Below you will find 17 crystals of three elements. Their shear modulus, maximum zone-centre phonon frequency without LO shift and density were calculated with PBEsol, and VASP was the program used.

| crystal | shear modulus (GPa) | max. phonon at Γ, no LO shift (cm⁻¹) | density (g/cm³) |
|---|---|---|---|
| K3I2Br (P4/mmm) | 6.89 | 136 | 3.5 |
| TlCu2Se2 (I4/mmm) | 19.86 | 201 | 8.1 |
| NaZnAs (P4/nmm) | 23.58 | 226 | 4.5 |
| Ca3Te2Se (P-6m2) | 24.84 | 255 | 4.3 |
| CsCd4P3 (P4/mmm) | 17.93 | 264 | 5.6 |
| MgAgP (P4/nmm) | 36.45 | 331 | 5.2 |
| InCu4Pd (F-43m) | 46.65 | 344 | 9.9 |
| AuAsS (Pnma) | 10.88 | 349 | 7.5 |
| NbCu3S4 (P-43m) | 28.06 | 433 | 4.3 |
| Li2AlPt (F-43m) | 41.08 | 447 | 7.3 |
| CdCoF4 (Cmmm) | 26.88 | 479 | 5.1 |
| Lu2InN3 (I4/mmm) | 130.12 | 562 | 10.9 |
| Zr3CN (R-3) | 98.25 | 574 | 6.8 |
| NbMoN2 (Imm2) | 217.06 | 580 | 8.8 |
| HfTi3N2 (Amm2) | 118.23 | 631 | 7.6 |
| Sc5GaN6 (C2/m) | 144.14 | 643 | 4.8 |
| Al2CO (R3m) | 60.86 | 767 | 3.0 |

As a general pattern, the maximum zone-centre phonon frequency without LO shift tends to be higher where the shear modulus is higher. Some crystals may not follow it. Exceptions do occur, such as Ca3Te2Se compared with AuAsS. With 24.84 GPa against 10.88 GPa, Ca3Te2Se has the higher shear modulus, but its maximum zone-centre phonon frequency without LO shift (255 cm⁻¹) is lower than that of AuAsS (349 cm⁻¹). The highest maximum zone-centre phonon frequency without LO shift belongs to Al2CO, at 767 cm⁻¹. At the other end sits K3I2Br, whose maximum zone-centre phonon frequency without LO shift of 136 cm⁻¹ is the lowest in the table.